Computed electron affinity, minimum direct gap and ionisation energy for films with (001) faces

We calculated the electron affinity, minimum direct gap and ionisation energy of 10 films with (001) faces with SCAN as implemented in VASP 6.6.1, and the table that follows reports the values obtained. The structures used here were not relaxed in the present calculations but had previously been relaxed with PBEsol.

```
crystal        crystal structure    film  electron affinity (eV)  minimum direct gap (eV)  ionisation energy (eV)
SnO2(001)                 rutile   6.4 Å                    6.03                      1.3                   7.323
TiO2(001)               I4_1/amd  19.1 Å                    4.77                      2.1                   6.479
PbTe(001)              rock salt  16.1 Å                    3.71                      0.9                   4.617
SnTe(001)              rock salt   6.3 Å                    3.37                      0.4                   3.798
YNbO4(001)                  P2/c   5.3 Å                    3.00                      4.6                   7.579
ZrO2(001)               I4_1/amd  13.3 Å                    2.54                      3.8                   6.181
Zn2Te3O8(001)               C2/c   5.8 Å                    2.44                      3.7                   6.123
MgO(001)               rock salt   8.4 Å                    1.33                      4.2                   5.500
KI(001)                rock salt  17.5 Å                    1.27                      4.7                   5.957
RbBr(001)              rock salt  17.0 Å                    1.20                      4.9                   6.135
```

On the whole, the electron affinity is smaller where the minimum direct gap is larger, even if not every pair of crystals follows this pattern. An exception to the trend appears when SnO2(001) is compared with SnTe(001). The minimum direct gap of SnO2(001), 1.3 eV, is larger than that of SnTe(001), 0.4 eV, and still its electron affinity is larger, 6.03 eV against 3.37 eV. Within the table, SnO2(001) has the largest electron affinity, at 6.03 eV, while RbBr(001) has the smallest, at 1.20 eV.